Here are 8 crystals that contain tungsten. For each I give the volume per atom, density and band gap as I calculated them at the PBE level with the unnamed code.

| crystal | structure | volume per atom (Å³) | density (g/cm³) | band gap (eV) |
|---|---|---|---|---|
| CsYWMoO8 | P3m1 | 22.62 | 3.85 | 4.166 |
| ZrWO5 | P1 | 14.64 | 5.75 | 1.956 |
| HfTi2WO8 | Cmm2 | 11.48 | 7.06 | 0.000 |
| NbCr2WN2 | P4mm | 10.98 | 10.30 | 0.000 |
| WSO6 | P4mm | 12.90 | 5.02 | 1.437 |
| WMoO6 | Cmmm | 15.25 | 5.11 | 0.278 |
| WMo3N4 | P-3m1 | 10.13 | 10.82 | 0.000 |
| Cr7W6 | R-3m | 13.75 | 13.63 | 0.000 |

The 5 crystals that contain oxygen have a mean band gap of 1.567 eV. For the others it is 0.000 eV. There is a loose tendency for crystals with a larger band gap to have a lower density. ZrWO5 and WSO6 don't fit the trend. Although ZrWO5 has the larger band gap (1.956 eV versus 1.437 eV), its density is higher: 5.75 g/cm³ against 5.02 g/cm³.